**Computed density and mean nearest-neighbour distance of selected crystals that contain silver**

Using VASP 6.6.1 at the PBEsol level, we calculated the density and mean nearest-neighbour distance of 11 crystals that contain silver. The values are listed below. The mean atomic mass is not a result of the calculations. It follows directly from the chemical formula.

```
crystal      structure  density (g/cm³)  mean atomic mass (u)  mean nearest-neighbour distance (Å)
CoAgO2        P6_3/mmc            7.717                 49.70                               1.9484
ZnAgF3            Pnma            6.172                 46.05                               2.1064
Ag3SbO3          I-43m            7.646                 70.48                               2.1626
Ga2Ag2SeS3        Fmm2            5.088                 66.29                               2.3599
GaAgTeSe    I2_12_12_1            5.913                 96.04                               2.5362
Co4AgPd3          R-3m           10.633                 82.86                               2.6232
SrAg2SnS4         C2/m            5.564                 68.79                               2.6605
Al2CuAg           P4mm            6.297                 56.34                               2.6629
AlAg3            Fm-3m            8.952                 87.65                               2.7641
La2ZnAg2Sn          Pc            7.824                112.94                               2.8049
InAg              Pmma            9.370                111.34                               2.9085
```

At the top of the range for mean nearest-neighbour distance is InAg, with 2.9085 Å. At the bottom is CoAgO2, with 1.9484 Å. There is a general tendency for the mean nearest-neighbour distance to rise with the mean atomic mass: a higher mean atomic mass mostly goes with a larger mean nearest-neighbour distance. Compare Ag3SbO3 with Al2CuAg: Ag3SbO3 has the higher mean atomic mass (70.48 u against 56.34 u) but the smaller mean nearest-neighbour distance (2.1626 Å against 2.6629 Å).